Here we look at 6 crystals that contain carbon. Their density and volume per atom were calculated with PET-OMat-S, using UPET, and are collected in the table. Keep in mind that the mean atomic mass needs no calculation of this kind, since the formula alone fixes it.

\begin{tabular}{lrrr}
\hline
crystal & mean atomic mass (u) & density (g/cm³) & volume per atom (Å³) \\
\hline
HfTa2NbC4 (Cmmm) & 85.17 & 12.2 & 11.55 \\
Zr2Si3Ge3C2 (R3m) & 50.86 & 4.7 & 17.82 \\
Cr2GeC (P6\_3/mmc) & 47.16 & 7.0 & 11.21 \\
Sc3RuC4 (Immm) & 35.50 & 5.1 & 11.64 \\
Ti2Si3C5 (R3m) & 24.00 & 3.4 & 11.59 \\
RbBC7 (Amm2) & 20.04 & 2.3 & 14.19 \\
\hline
\end{tabular}

If we order the crystals by volume per atom, the density mostly falls along the list. Not every pair follows this. Although HfTa2NbC4 has a larger volume per atom than Cr2GeC (11.55 Å³ against 11.21 Å³), its density is higher (12.2 g/cm³ against 7.0 g/cm³). Although HfTa2NbC4 has the larger volume per atom, it is the denser of the two. The reason is that its atoms are heavier on average: 85.17 u against 47.16 u for Cr2GeC.